## Crystals that contain chlorine, Young's modulus and mean nearest-neighbour distance

For each of 17 crystals that contain chlorine, the table gives Young's modulus and mean nearest-neighbour distance. These are PET-MAD-S 1.6 results obtained with UPET 0.3.1.

```
crystal       structure  Young's modulus (GPa)  mean nearest-neighbour distance (Å)
LiScN2Cl2        P2_1/c                     38                                1.936
Sn2NClF4           Pmmm                     83                                2.104
In2H2Cl3F          Fmmm                     60                                2.150
Li2TaNbN2Cl2       P3m1                     88                                2.257
Ca2ClF3             R3m                     66                                2.362
CsTiTlCl6          P3m1                     16                                2.581
LiAgCl2            Pmmn                     38                                2.591
Na2ClF           P4/mmm                     49                                2.600
Y3BiCl12          Im-3m                     38                                2.634
Cs2AgAsCl6       P4/mmm                     35                                2.733
Y2Br3Cl3             Pm                     28                                2.786
BaSrCl2F2          R-3m                     23                                2.799
Ba4HCl4F3         I-42m                     48                                2.844
Na3ICl2           P-3m1                     36                                2.900
Pb2SbCl            P3m1                     10                                3.059
CsRbClF          P4/mmm                     24                                3.129
Rb12IBr10Cl        C2/m                     28                                3.542
```

In most cases, the larger the mean nearest-neighbour distance, the lower the Young's modulus. Compare Ba4HCl4F3 and CsTiTlCl6: mean nearest-neighbour distance 2.844 Å against 2.581 Å, Young's modulus 48 GPa against 16 GPa. Here the larger mean nearest-neighbour distance comes with a Young's modulus that is higher.

Li2TaNbN2Cl2 has the highest Young's modulus in the table (88 GPa), Pb2SbCl the lowest (10 GPa). Mean Young's modulus: 70 GPa for the 3 crystals that contain nitrogen, 36 GPa for the rest. Similar mean nearest-neighbour distance, different Young's modulus: CsTiTlCl6 (2.581 Å, 16 GPa) and Na2ClF (2.600 Å, 49 GPa).